The following data cover 8 crystals that contain nitrogen. For each crystal they give the formation energy and density, calculated with RPBE in VASP.

| crystal | structure | formation energy (eV/atom) | density (g/cm³) |
|---|---|---|---|
| ZrHfN2 | P-6m2 | −1.5361 | 10.2 |
| ScGaN2 | P4/mmm | −0.7054 | 5.3 |
| ScTiN2 | Pmmn | −1.6336 | 4.7 |
| TaVN2 | P-6 | −0.9384 | 10.0 |
| BiSbN2Cl2 | Cmmm | 0.3857 | 5.6 |
| Nb4Ru2CN | P-3m1 | −0.3649 | 8.8 |
| TaNb3N4 | C2 | −0.9666 | 9.7 |
| ZrN | rock salt | −1.5768 | 7.1 |

Of the crystals listed, ZrHfN2 has the highest density, at 10.2 g/cm³. The lowest density belongs to ScTiN2, at 4.7 g/cm³. The table shows no clear relation between the density and the formation energy.

A slight overestimate of volume is typical for RPBE. The corresponding densities are slightly underestimated.